Using Elk, the density of states near the Fermi level and Fermi velocity of the 10 elemental crystals collected in this table were computed with PBE+SOC. Before these calculations, the structures had been relaxed with PBE.

| crystal | DOS within 0.2 eV of the Fermi level (states/eV per atom) | mean Fermi velocity (×10⁵ m/s) |
|---|---|---|
| Ag (fcc) | 0.28 | 13.90 |
| Ag (hcp) | 0.28 | 13.41 |
| Au (bcc) | 0.30 | 13.24 |
| Au (fcc) | 0.31 | 12.70 |
| Se (Pm-3m) | 0.51 | 15.23 |
| Co (fcc) | 1.18 | 3.65 |
| Mo (fcc) | 1.32 | 5.16 |
| Rh (fcc) | 1.37 | 5.70 |
| Nb (bcc) | 1.56 | 5.46 |
| Ti (bcc) | 2.32 | 2.93 |

There is a general tendency for the density of states near the Fermi level to be lower where the Fermi velocity is higher. This does not hold for Se compared with Ag (hcp). With a higher Fermi velocity, 15.23 ×10⁵ m/s versus 13.41 ×10⁵ m/s, Se nonetheless has a higher density of states near the Fermi level, 0.51 states/eV per atom versus 0.28 states/eV per atom.